We used tblite with GFN1-xTB to calculate the change in volume per atom and distance to the site's neighbours of 10 tantalum-doped crystals. The table shows what came out.

```
crystal,crystal structure,defect,change in volume (%),mean distance to neighbours (Å)
TiS2,Fd-3m,"Ta-doped, cell of 48 atoms",-2.16,2.39
WMoS4,P-6m2,"Ta-doped, cell of 24 atoms",-0.57,2.43
MoS2,P6_3/mmc,"Ta-doped, cell of 24 atoms",-1.81,2.44
W3SeS5,Cm,"Ta-doped, cell of 27 atoms",-1.26,2.46
WMoSe2S2,P-3m1,"Ta-doped, cell of 36 atoms",-0.54,2.49
W3MoSe7S,P3m1,"Ta-doped, cell of 36 atoms",-0.47,2.54
WMo3Se8,Pmm2,"Ta-doped, cell of 24 atoms",-2.22,2.55
Ru,hcp,"Ta-doped, cell of 36 atoms",-0.29,2.71
Nb,bcc,"Ta-doped, cell of 32 atoms",-0.70,2.89
Ti,fcc,"Ta-doped, cell of 27 atoms",-3.00,2.93
```

Looking at the change in volume per atom, the two ends are Ta-doped Ru (-0.29 %) and Ta-doped Ti (-3.00 %). We looked for a link between the distance to the site's neighbours and the change in volume per atom, but in this table there is no clear one. Although Ta-doped WMoS4 and Ta-doped MoS2 are very close in distance to the site's neighbours, at 2.43 Å and 2.44 Å, their changes in volume per atom of -0.57 % and -1.81 % are far apart.